# Results for point defects in crystals that contain tin: distance to the site's neighbours and change in volume per atom

Here are 18 point defects in crystals that contain tin. For each one we give the distance to the site's neighbours and change in volume per atom, calculated with GFN1-xTB in tblite.

```json
[
  {"crystal": "Si3Ge5Sn2", "crystal structure": "R3m", "defect": "Ga-doped, cell of 30 atoms", "mean distance to neighbours (Å)": 2.5449, "change in volume (%)": 0.62},
  {"crystal": "Si3GeSn", "crystal structure": "R3m", "defect": "In-doped, cell of 30 atoms", "mean distance to neighbours (Å)": 2.6347, "change in volume (%)": -0.84},
  {"crystal": "Si2Sn", "crystal structure": "P-3m1", "defect": "P-doped, cell of 24 atoms", "mean distance to neighbours (Å)": 2.5260, "change in volume (%)": -0.69},
  {"crystal": "Si7SnC8", "crystal structure": "R3m", "defect": "4.76% Ga", "mean distance to neighbours (Å)": 2.0632, "change in volume (%)": 0.75},
  {"crystal": "Ge5Sn3", "crystal structure": "P-43m", "defect": "16.7% C", "mean distance to neighbours (Å)": 2.0514, "change in volume (%)": -13.66},
  {"crystal": "Si5Ge7Sn2", "crystal structure": "Imm2", "defect": "B-doped, cell of 28 atoms", "mean distance to neighbours (Å)": 2.2413, "change in volume (%)": -2.86},
  {"crystal": "Si7Ge8Sn", "crystal structure": "Cm", "defect": "Al-doped, cell of 32 atoms", "mean distance to neighbours (Å)": 2.4901, "change in volume (%)": 0.40},
  {"crystal": "Si3Sn", "crystal structure": "P-4m2", "defect": "Al-doped, cell of 32 atoms", "mean distance to neighbours (Å)": 2.4785, "change in volume (%)": -0.33},
  {"crystal": "SiGe2Sn3", "crystal structure": "P3m1", "defect": "Bi-doped, cell of 24 atoms", "mean distance to neighbours (Å)": 2.7419, "change in volume (%)": 1.24},
  {"crystal": "SiGeSn2", "crystal structure": "R3m", "defect": "Bi-doped, cell of 28 atoms", "mean distance to neighbours (Å)": 2.6848, "change in volume (%)": 0.85},
  {"crystal": "Si5Ge4Sn3", "crystal structure": "P3m1", "defect": "16.7% Ga", "mean distance to neighbours (Å)": 2.5582, "change in volume (%)": -0.82},
  {"crystal": "Si2GeSn", "crystal structure": "P3m1", "defect": "Sb-doped, cell of 36 atoms", "mean distance to neighbours (Å)": 2.6146, "change in volume (%)": -0.28},
  {"crystal": "GeSn", "crystal structure": "wurtzite", "defect": "Sb-doped, cell of 36 atoms", "mean distance to neighbours (Å)": 2.8145, "change in volume (%)": 0.99},
  {"crystal": "SiSn", "crystal structure": "zinc blende", "defect": "B-doped, cell of 32 atoms", "mean distance to neighbours (Å)": 2.0625, "change in volume (%)": -5.86},
  {"crystal": "SiGe2Sn", "crystal structure": "R3m", "defect": "Bi-doped, +3% biaxial strain in the (0001) plane, cell of 28 atoms", "mean distance to neighbours (Å)": 2.6983, "change in volume (%)": 0.16},
  {"crystal": "Ge7Sn", "crystal structure": "Pmm2", "defect": "Sb-doped, cell of 32 atoms", "mean distance to neighbours (Å)": 2.6742, "change in volume (%)": 0.08},
  {"crystal": "SiGeSn", "crystal structure": "P-3m1", "defect": "25% P", "mean distance to neighbours (Å)": 2.4312, "change in volume (%)": -1.50},
  {"crystal": "Ge3Sn", "crystal structure": "P3m1", "defect": "25% Ga", "mean distance to neighbours (Å)": 2.5143, "change in volume (%)": -1.59}
]
```

Of all crystals here, Bi-doped SiGe2Sn3 has the largest change in volume per atom: 1.24 %. Ge5Sn3 with 16.7% C has the smallest change in volume per atom: −13.66 %. Compare the distance to the site's neighbours with the change in volume per atom. On the whole, a larger distance to the site's neighbours comes with a larger change in volume per atom. The tendency does not always hold. For In-doped Si3GeSn the distance to the site's neighbours is 2.6347 Å, for Si7SnC8 with 4.76% Ga it is 2.0632 Å. The change in volume per atom of In-doped Si3GeSn is −0.84 %, which is smaller than the 0.75 % of Si7SnC8 with 4.76% Ga. The distance to the site's neighbours of Si7SnC8 with 4.76% Ga is 2.0632 Å, that of B-doped SiSn is 2.0625 Å. These are close. Yet the change in volume per atom is 0.75 % for Si7SnC8 with 4.76% Ga and −5.86 % for B-doped SiSn.